Calculations with Quantum ESPRESSO 7.5 at the PBEsol level have now been completed for 11 films with (010) faces, and the table gives their surface energy and work function.

<table>
<tr><th>crystal</th><th>crystal structure</th><th>film</th><th>surface energy (J/m²)</th><th>work function (eV)</th></tr>
<tr><td>RuGeO4(010)</td><td>Cmmm</td><td>9.5 Å</td><td>1.50</td><td>6.18</td></tr>
<tr><td>LiTaO3(010)</td><td>Cmcm</td><td>15.0 Å</td><td>3.17</td><td>5.37</td></tr>
<tr><td>Al2B2SbAs3(010)</td><td>Cm</td><td>5.6 Å</td><td>0.80</td><td>5.12</td></tr>
<tr><td>WP2(010)</td><td>Cmc2_1</td><td>16.7 Å</td><td>1.72</td><td>4.97</td></tr>
<tr><td>TaW3(010)</td><td>Cmmm</td><td>4.5 Å</td><td>3.31</td><td>4.74</td></tr>
<tr><td>TiSiGe(010)</td><td>C2/c</td><td>16.7 Å</td><td>1.72</td><td>4.59</td></tr>
<tr><td>NbMo(010)</td><td>Cmmm</td><td>9.1 Å</td><td>2.71</td><td>4.57</td></tr>
<tr><td>TaNbW2Si8(010)</td><td>Cmm2</td><td>4.0 Å</td><td>2.44</td><td>4.45</td></tr>
<tr><td>CuPtSn2(010)</td><td>Pnnm</td><td>14.1 Å</td><td>1.06</td><td>4.43</td></tr>
<tr><td>Ti2CN(010)</td><td>Pmmn</td><td>6.4 Å</td><td>1.66</td><td>3.51</td></tr>
<tr><td>ZrHfTiN3(010)</td><td>Imm2</td><td>4.4 Å</td><td>1.62</td><td>2.74</td></tr>
</table>

No clear connection between work function and surface energy appears in these results. Ranked by surface energy, TaW3(010) stands at the top with 3.31 J/m² and Al2B2SbAs3(010) at the bottom with 0.80 J/m². Close in work function, at 4.45 eV and 4.43 eV, TaNbW2Si8(010) and CuPtSn2(010) still lie well apart in surface energy, with 2.44 J/m² and 1.06 J/m².